Calculated with MACE-MPA-0 in MACE, the Poisson's ratio, maximum zone-centre phonon frequency without LO shift, bulk modulus and transverse speed of sound of 12 crystals of space group Cmmm are collected in the table below.

```
crystal     Poisson's ratio  max. phonon at Γ, no LO shift (cm⁻¹)  bulk modulus (GPa)  transverse speed of sound (km/s)
HfSn3Se8             0.3972                                 167.6               40.37                              1.22
LaBi2                0.3600                                 105.3               47.71                              1.25
In3Ni2Cu             0.2917                                 215.6               86.57                              2.28
CeNi4Pb              0.3340                                 257.2              106.04                              2.00
Ba2CaNb3O9           0.3401                                 572.9              164.92                              3.17
GaFe5                0.3089                                 280.1              173.97                              3.10
ZnFe2B2              0.2249                                 871.5              181.79                              4.11
Fe4Co3Ni             0.3053                                 259.4              195.91                              3.28
Fe7NiPt8             0.3176                                 241.0              204.34                              2.39
FeNi2Pt              0.3238                                 259.1              207.94                              2.62
TaNbO4               0.3614                                 618.3              227.16                              3.00
Ti3NbN4              0.2710                                 585.0              262.47                              4.80
```

The highest bulk modulus in the table belongs to Ti3NbN4 (262.47 GPa), the lowest to HfSn3Se8 (40.37 GPa). Bulk modulus and transverse speed of sound tend to rise together here, with some exceptions. Compare Fe7NiPt8 with Ba2CaNb3O9. The bulk modulus of Fe7NiPt8 is higher (204.34 GPa against 164.92 GPa), yet its transverse speed of sound (2.39 km/s) is lower than that of Ba2CaNb3O9 (3.17 km/s).